# Distance to the site's neighbours and change in volume per atom of point defects in crystals that contain tellurium

For 8 point defects in crystals that contain tellurium, distance to the site's neighbours and change in volume per atom were calculated with r2SCAN, using the unnamed plane-wave code. The results are collected below.

| crystal | crystal structure | defect | mean distance to neighbours (Å) | change in volume (%) |
|---|---|---|---|---|
| PdTe | NiAs type | 6.25% Bi | 3.0492 | 3.626 |
| GaAgTe2 | I-42d | Pb-doped, cell of 32 atoms | 2.9822 | 2.692 |
| ZnTe | P6_422 | Hg-doped, cell of 24 atoms | 2.8428 | 1.788 |
| HgCdTe2 | Cm | In-doped, cell of 36 atoms | 2.8578 | 1.057 |
| PdTe2 | CdI2 type | Pt-doped, cell of 27 atoms | 2.6988 | 0.340 |
| CdHgTeS | P-4m2 | 25% Ga | 2.4972 | −0.824 |
| AgInTe2 | P-4m2 | Si-doped, cell of 32 atoms | 2.6003 | −0.898 |
| PbTe | rock salt | 3.7% Re | 2.7872 | −1.585 |

The largest change in volume per atom belongs to PdTe with 6.25% Bi with 3.626 %, the smallest change in volume per atom to PbTe with 3.7% Re with −1.585 %. Change in volume per atom and distance to the site's neighbours mostly change together, with larger changes in volume per atom going along with larger distances to the site's neighbours. Compare CdHgTeS with 25% Ga and PbTe with 3.7% Re. With −0.824 %, the change in volume per atom of CdHgTeS with 25% Ga is larger than the −1.585 % of PbTe with 3.7% Re, yet its distance to the site's neighbours, 2.4972 Å, is smaller than 2.7872 Å.